Calculations with PBE in Quantum ESPRESSO 7.5 gave the gap between filled and empty levels and defect formation energy of 15 point defects in crystals that contain phosphorus, which are listed in the table.

| crystal | crystal structure | defect | gap between filled and empty levels (eV) | defect formation energy (eV) |
|---|---|---|---|---|
| Al4AsP3 | P-43m | As-on-Al antisite, cell of 32 atoms | 0.201 | 2.532 |
| In5SbP4 | R3m | P vacancy (site 1 of 4), cell of 29 atoms | 0.000 | 2.314 |
| LiPSe2 | Cc | Li-on-P antisite, +2.4% biaxial strain in the (100) plane, cell of 32 atoms | 0.084 | -0.229 |
| Al5GaP6 | C222 | P interstitial, cell of 25 atoms | 0.000 | 3.252 |
| Al2Ga3AsP4 | Imm2 | Ga vacancy (next to 2 As and 2 P), cell of 29 atoms | 0.000 | 3.858 |
| Al2Ga2BP5 | R3m | Ga vacancy (site 1 of 2), cell of 29 atoms | 0.000 | 3.901 |
| AlInP2 | P-4m2 | P-on-Al antisite, cell of 32 atoms | 0.492 | 3.006 |
| Al3GaSbAs2P | Amm2 | Al vacancy (next to 2 As, 1 P and 1 Sb), cell of 31 atoms | 0.000 | 2.743 |
| CuP2 | P2_1/c | P-on-Cu antisite, cell of 24 atoms | 0.000 | 2.062 |
| Ga4AsP3 | P-43m | O interstitial, cell of 33 atoms | 1.178 | -1.177 |
| Al7GaAs4P4 | Pmm2 | As-on-P antisite (next to 4 Al), cell of 32 atoms | 1.298 | 0.282 |
| Ga4SbAs2P | Pm | Sb-on-As antisite (site 1 of 2), −2.4% biaxial strain in the (001) plane, cell of 32 atoms | 0.090 | 0.589 |
| Al3GaAs2P2 | Pm | As-on-P antisite (next to 3 Al and 1 Ga), cell of 32 atoms | 1.444 | 0.265 |
| Al3In3As5P | P3m1 | As-on-In antisite (site 3 of 3), cell of 36 atoms | 0.541 | 1.285 |
| Ga6Sb2As3P | P3m1 | As vacancy (site 1 of 3), cell of 35 atoms | 0.000 | 2.182 |

Where the defect formation energy was higher, the gap between filled and empty levels was mostly smaller. An example that did not follow was the P-on-Al antisite in AlInP2 against the P-on-Cu antisite in CuP2. The defect formation energy was 3.006 eV for the P-on-Al antisite in AlInP2 and 2.062 eV for the P-on-Cu antisite in CuP2, yet the gap between filled and empty levels of the P-on-Al antisite in AlInP2 (0.492 eV) was larger than that of the P-on-Cu antisite in CuP2 (0.000 eV). Another exception was found for the As-on-In antisite in Al3In3As5P, which had a higher defect formation energy than the Li-on-P antisite in LiPSe2 (1.285 eV and -0.229 eV) but a gap between filled and empty levels that was larger (0.541 eV and 0.084 eV).